The following values are calculated, not measured: effective hole mass and effective electron mass for 11 crystals that contain nitrogen, obtained with LDA in CP2K 2026.2.

```
crystal           hole mass (mₑ)  electron mass (mₑ)
YSc2In2N5 (R3m)              0.4                0.54
BN (R3m)                     0.9                0.50
AlBN2 (P3m1)                 0.9                0.49
ScInN2 (C2/m)                0.7                0.44
Sc5AlN6 (P31m)               0.4                0.40
MgSiN2 (Pna2_1)              1.3                0.38
YAlN2 (C2/m)                 0.4                0.31
InB2PN2 (P3m1)               0.4                0.27
ScInN2 (R3m)                 0.9                0.21
ScAlIn2N4 (P3m1)             0.6                0.19
MgGeN2 (R3m)                 0.4                0.14
```

The largest effective electron mass in the table belongs to YSc2In2N5 (0.54 mₑ), and the smallest to MgGeN2 (0.14 mₑ). Comparing the effective hole mass with the effective electron mass across the table, no consistent relation emerges.

Some of the crystals considered exist only on paper, and calculations of this type do not indicate which of them can be made.